Listed below are 9 crystals of space group R-3 together with their density, mean nearest-neighbour distance, transverse speed of sound and elastic constant C44. These values were obtained from PET-OMat-S calculations in UPET.

| crystal | density (g/cm³) | mean nearest-neighbour distance (Å) | transverse speed of sound (km/s) | C44 (GPa) |
|---|---|---|---|---|
| Cu5AgSn6 | 7.76 | 2.642 | 1.76 | 30 |
| MgTiSe3 | 4.54 | 2.553 | 2.31 | 22 |
| MgCo4S6 | 4.83 | 2.288 | 3.46 | 57 |
| LaFe2BiO6 | 5.99 | 2.067 | 2.78 | 38 |
| HfCoO3 | 8.09 | 2.049 | 2.71 | 53 |
| HfNiO3 | 8.23 | 2.042 | 3.02 | 77 |
| Li2TaSbO6 | 6.35 | 1.981 | 3.98 | 123 |
| Li2TaAsO6 | 6.14 | 1.896 | 4.28 | 135 |
| Li2TaPO6 | 5.86 | 1.802 | 4.64 | 152 |

A tendency is apparent: where the transverse speed of sound is higher, the elastic constant C44 is usually higher as well. The tendency is not followed by MgTiSe3 and Cu5AgSn6. Here MgTiSe3 has the higher transverse speed of sound, 2.31 km/s compared with 1.76 km/s, while its elastic constant C44 of 22 GPa is lower than the value of 30 GPa for Cu5AgSn6.

The highest elastic constant C44 in the table belongs to Li2TaPO6 (152 GPa). The lowest belongs to MgTiSe3 (22 GPa). The 3 crystals that contain lithium have a mean elastic constant C44 of 137 GPa, compared with 46 GPa for the remaining crystals. Going down the group for the one changing element, the elastic constant C44 decreases consistently: Li2TaPO6 152 GPa, Li2TaAsO6 135 GPa, Li2TaSbO6 123 GPa.